**Computed defect formation energy and maximum shift of a host atom of lithium interstitials**

We run UPET 0.3.1 with PET-OMat-S on 10 lithium interstitials and report their calculated defect formation energy and maximum shift of a host atom in the table.

| crystal | crystal structure | defect | defect formation energy (eV) | max. shift of a host atom (Å) |
|---|---|---|---|---|
| GaN | wurtzite | Li interstitial, +2% biaxial strain in the (0001) plane, cell of 37 atoms | 0.860 | 0.11 |
| Al3BN4 | P-42m | Li interstitial, +2.4% biaxial strain in the (001) plane, cell of 33 atoms | 0.855 | 0.48 |
| NiAs2 | C2/c | Li interstitial, cell of 31 atoms | -0.781 | 0.82 |
| Si5GeN8 | Pm | Li interstitial, cell of 29 atoms | -0.182 | 0.18 |
| CsRbZrCl6 | F-43m | Li interstitial, cell of 37 atoms | -1.043 | 0.17 |
| GaP | R-3m | Li interstitial, cell of 29 atoms | -0.095 | 0.14 |
| LiCl | rock salt | Li interstitial, cell of 55 atoms | 0.395 | 0.44 |
| LiAl | Fd-3m | Li interstitial, cell of 33 atoms | 1.952 | 0.75 |
| Si | P6_3/mmc | Li interstitial, cell of 49 atoms | 0.018 | 0.06 |
| Na3AuS2 | R-3c | Li interstitial, cell of 25 atoms | -0.041 | 0.39 |

The maximum shift of a host atom ranges from 0.06 Å for the Li interstitial in Si to 0.82 Å for the Li interstitial in NiAs2. In this table, the defect formation energy and the maximum shift of a host atom show no clear relation. Compare the Li interstitial in GaN and the Li interstitial in Al3BN4: the defect formation energy is almost equal (0.860 eV, 0.855 eV), whereas the maximum shift of a host atom differs clearly (0.11 Å, 0.48 Å).